### Results for crystals that contain oxygen: mean nearest-neighbour distance, formation energy, effective electron mass and density

For this sheet I ran r2SCAN calculations in VASP 6.6.1 on 7 crystals that contain oxygen. The table gives the resulting mean nearest-neighbour distance, formation energy, effective electron mass and density.

```
crystal      structure  mean nearest-neighbour distance (Å)  formation energy (eV/atom)  electron mass (mₑ)  density (g/cm³)
Cs2K3NaTeO2      P-4m2                                2.717                     -1.1427                 0.4             2.92
SrPtS2O           Cmcm                                2.389                     -1.1823                 0.6             6.09
Ba2HfTiO6       P4/mmm                                2.177                     -3.5924                 0.7             7.27
Ca2TiSiO6        Fm-3m                                1.962                     -3.3189                 1.1             4.09
HfGeO4           P-6m2                                1.779                     -2.6466                 0.7             3.48
Si3SnO8             P3                                1.635                     -2.6269                 0.7             2.62
CaCO3             Pnma                                1.504                     -2.4468                 1.3             2.66
```

The mean nearest-neighbour distance ranges from 1.504 Å for CaCO3 up to 2.717 Å for Cs2K3NaTeO2. In most cases, the crystal with the larger mean nearest-neighbour distance has the smaller effective electron mass. The tendency does not hold for Ca2TiSiO6 and Si3SnO8: although the mean nearest-neighbour distance of Ca2TiSiO6 (1.962 Å) is larger than that of Si3SnO8 (1.635 Å), the effective electron mass of Ca2TiSiO6 (1.1 mₑ) is larger than that of Si3SnO8 (0.7 mₑ). A calculation of this type does not tell me whether a crystal can be made, and some of those listed exist only on paper.